A comparison of surface energy and mean nearest-neighbour distance across films with (100) faces

This section turns to 16 films with (100) faces, whose surface energy and mean nearest-neighbour distance were computed with PET-OMat-S as implemented in UPET 0.3.1 and are listed in the table that follows.

\begin{tabular}{lrrrr}
\hline
crystal & crystal structure & film & surface energy (J/m²) & mean nearest-neighbour distance (Å) \\
\hline
KLi2PS4(100) & I-42m & 13.0 Å & 0.23 & 2.2995 \\
CuAg2Sb(100) & Pmn2\_1 & 9.2 Å & 0.50 & 2.7376 \\
Ag3Sn(100) & Pmmn & 4.9 Å & 0.54 & 2.9767 \\
InAg3(100) & C2/m & 10.1 Å & 0.56 & 2.9267 \\
AlGa2As3(100) & Imm2 & 8.1 Å & 0.61 & 2.4665 \\
TiO2(100) & C2/m & 11.8 Å & 0.69 & 1.8520 \\
Mg2InCuS4(100) & I-42m & 5.6 Å & 0.91 & 2.4029 \\
YVAl6(100) & I4mm & 10.0 Å & 1.15 & 2.7083 \\
VCoNiSi6(100) & I4mm & 3.6 Å & 1.40 & 2.3484 \\
NiRuSiGe(100) & P2\_1 & 4.7 Å & 1.44 & 2.4110 \\
MgGeN2(100) & Pna2\_1 & 8.2 Å & 1.58 & 1.8637 \\
TaAlGa2(100) & I-4m2 & 7.6 Å & 1.64 & 2.6989 \\
CoCu(100) & C2/m & 16.4 Å & 1.76 & 2.4264 \\
NbReSi4(100) & C2/m & 4.0 Å & 2.00 & 2.5665 \\
FeNi2(100) & I4/mmm & 6.3 Å & 2.45 & 2.4125 \\
MnFe6(100) & C2/m & 8.7 Å & 2.79 & 2.4281 \\
\hline
\end{tabular}

The highest surface energy in the table is found for MnFe6(100), namely 2.79 J/m², and the lowest for KLi2PS4(100), namely 0.23 J/m². No clear relation between the mean nearest-neighbour distance and the surface energy emerges from these results. The mean surface energy is 0.53 J/m² among the 3 crystals that contain silver and 1.43 J/m² among those that do not.